Crystals of space group P4/mmm: shear modulus, transverse speed of sound and elastic constant C33

For 14 crystals of space group P4/mmm, the shear modulus, transverse speed of sound and elastic constant C33 given below were calculated at the EAM level using LAMMPS.

\begin{tabular}{lrrr}
\hline
crystal & shear modulus (GPa) & transverse speed of sound (km/s) & C33 (GPa) \\
\hline
Fe3Pd4Pt & 61 & 2.25 & 234.3 \\
Co7Pd6Pt & 64 & 2.39 & 230.7 \\
TiFe2Mo & 76 & 3.13 & 222.3 \\
Fe9CoPd2 & 71 & 2.83 & 221.9 \\
Fe3Ni4Pt & 56 & 2.26 & 206.8 \\
Fe6CoNi & 69 & 2.93 & 206.1 \\
TaCo6Mo & 55 & 2.27 & 202.7 \\
TiTaCo2 & 45 & 2.10 & 200.8 \\
Fe4Ni2PdPt & 47 & 2.06 & 189.2 \\
FeCo6Pt & 50 & 2.15 & 184.9 \\
CoCu5 & 52 & 2.41 & 161.0 \\
CoCu2Ag & 38 & 2.04 & 160.1 \\
FeCu & 34 & 2.03 & 145.8 \\
NiCu2Ag & 23 & 1.60 & 121.9 \\
\hline
\end{tabular}

Among the crystals listed, Fe3Pd4Pt has the highest elastic constant C33 (234.3 GPa) and NiCu2Ag the lowest (121.9 GPa). The table shows a tendency for shear modulus and elastic constant C33 to increase together: where the shear modulus is higher, the elastic constant C33 is mostly higher. The tendency does not hold for Fe9CoPd2 and Fe3Pd4Pt. Although Fe9CoPd2 has a higher shear modulus (71 GPa, against 61 GPa for Fe3Pd4Pt), its elastic constant C33 of 221.9 GPa is lower than the 234.3 GPa of Fe3Pd4Pt. The 4 crystals that contain copper have a mean elastic constant C33 of 147.2 GPa, compared with 210.0 GPa for the rest.